Results: density and volume per atom for crystals that contain selenium

I used the unnamed code with PBE to calculate the density and volume per atom of the 18 crystals that contain selenium in this table. The mean atomic mass needs no calculation beyond the formula itself. I expect slightly too low densities, since PBE usually puts the volumes slightly above measured values.

```
crystal    structure  density (g/cm³)  mean atomic mass (u)  volume per atom (Å³)
Be4TeSe3      P4/mmm              4.5                 50.07                  18.5
Be3TeSe2        I4mm              4.4                 52.10                  19.9
Ga2SeS2       P4/mmm              3.4                 56.51                  27.4
Si3SnSe4       Pm-3m              5.0                 64.86                  21.3
LiRuSe2        P-6m2              5.9                 66.49                  18.8
Zr2BSe      P6_3/mmc              6.4                 68.06                  17.6
Ga2Se       P6_3/mmc              5.5                 72.81                  22.1
GaAsSe3          R3c              5.0                 76.31                  25.4
ScSbSe3        P-6m2              5.3                 80.73                  25.2
SbSe3         I4/mmm              5.7                 89.67                  26.1
BaCd3Se4        Fmmm              3.9                 98.81                  41.9
WSe4            R-3m              6.0                 99.94                  27.5
PdPt3Se8       P-3m1              7.2                110.29                  25.4
CsYPt2Se4     P4/mmm              6.9                115.98                  28.0
Ba2TeSe         R-3m              5.0                120.31                  40.2
Pt2Se3         P-3m1              9.6                125.41                  21.6
Pb3Te2Se        Cmcm              7.8                159.30                  33.8
Pb2Se          Pn-3m              5.8                164.46                  46.8
```

On the whole, the mean atomic mass is higher where the volume per atom is larger. One pair that does not fit is Ga2SeS2 (volume per atom 27.4 Å³, mean atomic mass 56.51 u) and Pt2Se3 (volume per atom 21.6 Å³, mean atomic mass 125.41 u). The volume per atom of Ga2SeS2 is larger, and still its mean atomic mass is lower. Si3SnSe4 and Pt2Se3 have nearly the same volume per atom (21.3 Å³ and 21.6 Å³) but clearly different mean atomic masses: 64.86 u and 125.41 u.